## Results for crystals that contain carbon: density and volume per atom

This table contains density and volume per atom of 11 crystals that contain carbon. The values come from RPBE calculations run in VASP. The mean atomic mass follows directly from the composition and is not a calculation result.

| crystal | structure | density (g/cm³) | mean atomic mass (u) | volume per atom (Å³) |
|---|---|---|---|---|
| NbC | rock salt | 7.641 | 52.5 | 11.400 |
| HfTaC2 | P-6m2 | 13.287 | 95.9 | 11.981 |
| VGaC2 | P6_3mc | 4.833 | 36.2 | 12.427 |
| TaC | rock salt | 14.092 | 96.5 | 11.368 |
| GeC | R-3m | 5.465 | 42.3 | 12.858 |
| Na2AlBC2 | P-6m2 | 2.267 | 18.0 | 13.161 |
| VC | rock salt | 5.720 | 31.5 | 9.137 |
| TaSiC2 | R3m | 7.676 | 58.3 | 12.604 |
| Nb4Al2CN | P-3m1 | 6.356 | 56.5 | 14.748 |
| HfNbC2 | P4/mmm | 10.199 | 73.9 | 12.025 |
| WC | rock salt | 15.336 | 97.9 | 10.603 |

A higher density mostly goes with a higher mean atomic mass in this table. NbC and Nb4Al2CN do not follow this tendency. NbC has the higher density (7.641 g/cm³ against 6.356 g/cm³), but its mean atomic mass is lower (52.5 u against 56.5 u). The lower density of Nb4Al2CN compared with NbC comes from the volume per atom alone. It is 14.748 Å³ in Nb4Al2CN and 11.400 Å³ in NbC, which more than compensates for the heavier atoms of Nb4Al2CN. The 3 crystals that contain tantalum have a mean density of 11.685 g/cm³. For the others the mean is 7.227 g/cm³. Going down the group in VC 5.720 g/cm³, NbC 7.641 g/cm³, TaC 14.092 g/cm³, the density becomes larger each time.